Band gap, density and volume per atom for crystals that contain cadmium

This table collects 18 crystals that contain cadmium together with their band gap, density and volume per atom. The values come from calculations with PBEsol, run in VASP 6.6.1.

| crystal | structure | band gap (eV) | density (g/cm³) | volume per atom (Å³) |
|---|---|---|---|---|
| Cs4Cd3PbBr12 | Im-3m | 1.80 | 4.871 | 34.69 |
| MgZnCd2Te4 | P-42m | 1.12 | 5.293 | 32.35 |
| Cr6CdGe | Pm-3 | 0.00 | 8.311 | 12.41 |
| Hf4ZnCdO10 | Amm2 | 3.56 | 7.977 | 13.68 |
| Tl2CdSnSb4 | Cm | 0.00 | 6.587 | 35.51 |
| Mg3CdO4 | C2/m | 2.33 | 5.004 | 10.34 |
| CdHClO | P6_3mc | 2.42 | 4.610 | 14.85 |
| CdSnBiSb | I2_12_12_1 | 0.00 | 6.522 | 35.76 |
| Zn5CdTeSeS4 | Cm | 0.94 | 4.893 | 21.90 |
| Mg4CdO5 | Cm | 1.87 | 3.796 | 12.67 |
| Cd2SiO4 | spinel | 1.15 | 6.372 | 11.80 |
| CdSnAs2 | R-3m | 0.00 | 7.082 | 22.33 |
| MgCd2TeSe2 | Cmc2_1 | 0.62 | 5.037 | 29.38 |
| LiLaCdAs2 | Pmmm | 0.00 | 6.411 | 21.14 |
| ZrCdBi2 | R-3m | 0.00 | 9.478 | 27.23 |
| ScCdAg2 | Heusler | 0.00 | 8.428 | 18.38 |
| Ga2CdSe4 | P1 | 0.61 | 5.375 | 25.05 |
| CdAuSn8 | C222 | 0.00 | 8.136 | 25.70 |

If you take only the 5 crystals that contain oxygen, their band gap averages 2.27 eV, compared with 0.39 eV for the rest. There is a tendency here: a larger band gap usually goes along with a lower density. Hf4ZnCdO10 and MgCd2TeSe2 go against this. With 3.56 eV, Hf4ZnCdO10 has the larger band gap (for MgCd2TeSe2 it is 0.62 eV), but the density of Hf4ZnCdO10, 7.977 g/cm³, is higher than that of MgCd2TeSe2, 5.037 g/cm³. Keep in mind that band gaps calculated with PBEsol are usually smaller than measured ones.